Calculated density, formation energy, lattice parameter a and band gap of crystals of space group P-3m1

We list 11 crystals of space group P-3m1 in the table below. Each row shows the density, formation energy, lattice parameter a and band gap of one crystal. These values were computed with BEEF-vdW in VASP.

| crystal | density (g/cm³) | formation energy (eV/atom) | a (Å) | band gap (eV) |
|---|---|---|---|---|
| La2O3 | 6.4 | -3.5246 | 3.9507 | 3.8 |
| Y2CuAgO4 | 5.2 | -2.4335 | 3.5505 | 1.9 |
| Mg2Sc2Te2S3 | 3.3 | -1.2633 | 4.0574 | 1.8 |
| Mg2Al2Te2S3 | 3.3 | -1.0397 | 3.9856 | 2.4 |
| SrMg2As2 | 3.7 | -0.9646 | 4.4561 | 1.5 |
| HfNb2C3 | 9.5 | -0.7502 | 3.2105 | 0.0 |
| HfV2C3 | 8.6 | -0.5743 | 3.0784 | 0.0 |
| Ga2Fe2S5 | 3.8 | -0.4824 | 3.6574 | 0.0 |
| HfMo2C3 | 10.2 | -0.2725 | 3.1375 | 0.0 |
| HfW2C3 | 14.6 | -0.2193 | 3.1452 | 0.0 |
| ZnCdC2N4 | 4.3 | 0.0350 | 3.4688 | 2.2 |

SrMg2As2 has the largest lattice parameter a in the table, at 4.4561 Å. HfV2C3 has the smallest, at 3.0784 Å. In most cases, the crystal with the larger lattice parameter a has the lower density.

La2O3 and ZnCdC2N4 form an exception. La2O3 has the larger lattice parameter a of the two, with 3.9507 Å against 3.4688 Å. Its density, however, is higher, with 6.4 g/cm³ against 4.3 g/cm³. Consider the 3 crystals that contain magnesium. Their lattice parameter a has a mean of 4.1664 Å. The other crystals have a mean lattice parameter a of 3.3999 Å.